**Worked example: outward shift of the neighbours and maximum shift of a host atom of point defects in crystals that contain copper**

Using LDA as implemented in GPAW, the outward shift of the neighbours and maximum shift of a host atom were calculated for 6 point defects in crystals that contain copper. The results are shown below.

\begin{tabular}{lrrrr}
\hline
crystal & crystal structure & defect & mean outward shift of neighbours (Å) & max. shift of a host atom (Å) \\
\hline
Al2CoCu & P4/mmm & Co-on-Al antisite, cell of 32 atoms & -0.024 & 0.079 \\
Ga2Cu & P4/mmm & Ga vacancy, cell of 23 atoms & -0.071 & 0.140 \\
GaCuSe2 & I-42d & Cu vacancy, cell of 31 atoms & -0.141 & 0.146 \\
CrCuSe2 & R3m & Cr vacancy, cell of 27 atoms & 0.006 & 0.157 \\
GaCu2BSe4 & I-4 & Ga vacancy, cell of 31 atoms & -0.163 & 0.166 \\
InCuTe2 & I-42d & In vacancy, cell of 31 atoms & -0.271 & 0.284 \\
\hline
\end{tabular}

Here the outward shift of the neighbours and the maximum shift of a host atom tend to move in opposite directions. Not every pair follows this. Although the Cr vacancy in CrCuSe2 has a larger outward shift of the neighbours than the Ga vacancy in Ga2Cu (0.006 Å against −0.071 Å), its maximum shift of a host atom is larger (0.157 Å against 0.140 Å). Of the crystals in the table, the In vacancy in InCuTe2 has the largest maximum shift of a host atom, 0.284 Å, and the Co-on-Al antisite in Al2CoCu the smallest, 0.079 Å.